To get a feel for how such data can be read, we start from a table of 19 crystals that contain nitrogen. Their Debye temperature and Poisson's ratio were calculated with PET-OMat-S in UPET. One column needs no calculation at all: the mean atomic mass comes straight from the formula of each crystal. It is worth remembering that such calculations say nothing about whether each of these crystals can be produced, and a few of them exist only on paper.

| crystal | elastic Debye temperature (K) | Poisson's ratio | mean atomic mass (u) |
|---|---|---|---|
| WMoN2 (P4/mmm) | 405.05 | 0.39 | 77 |
| GaIn3N4 (P-43m) | 427.32 | 0.28 | 59 |
| AlGa4P3N2 (R3m) | 463.16 | 0.26 | 43 |
| TiTa5C3N3 (Imm2) | 515.67 | 0.27 | 86 |
| Hf3Nb2C2N3 (Imm2) | 527.12 | 0.26 | 79 |
| CrW3CN3 (P3m1) | 546.61 | 0.28 | 82 |
| VMo3N2 (C2/m) | 551.28 | 0.31 | 61 |
| Sc3GaInN5 (Cm) | 644.13 | 0.25 | 39 |
| Y2Al4GaInN8 (C2/m) | 659.44 | 0.26 | 36 |
| YSc3InN5 (Cmcm) | 660.34 | 0.23 | 41 |
| ZrVN2 (Pmmn) | 664.81 | 0.27 | 43 |
| Ga3AlN4 (P-43m) | 668.63 | 0.24 | 37 |
| CrWMo2N4 (P-3m1) | 671.14 | 0.25 | 60 |
| Al2PN (P-4m2) | 673.70 | 0.26 | 25 |
| Ti2NbVCr2N6 (P-3m1) | 705.17 | 0.29 | 36 |
| Sc4InN5 (R-3m) | 713.19 | 0.23 | 36 |
| Mg3ZnSi4N8 (P1) | 833.64 | 0.24 | 23 |
| Ti6CN5 (C2/m) | 870.86 | 0.24 | 31 |
| Sc4Al3N7 (C2/m) | 911.57 | 0.21 | 26 |

As a rule of thumb for this table, a higher Debye temperature mostly comes with a lower mean atomic mass, even if not every pair of crystals follows it. Not every pair follows the trend, however. CrWMo2N4 has a higher Debye temperature than Sc3GaInN5, with 671.14 K compared with 644.13 K, but its mean atomic mass of 60 u is higher than the 39 u of Sc3GaInN5.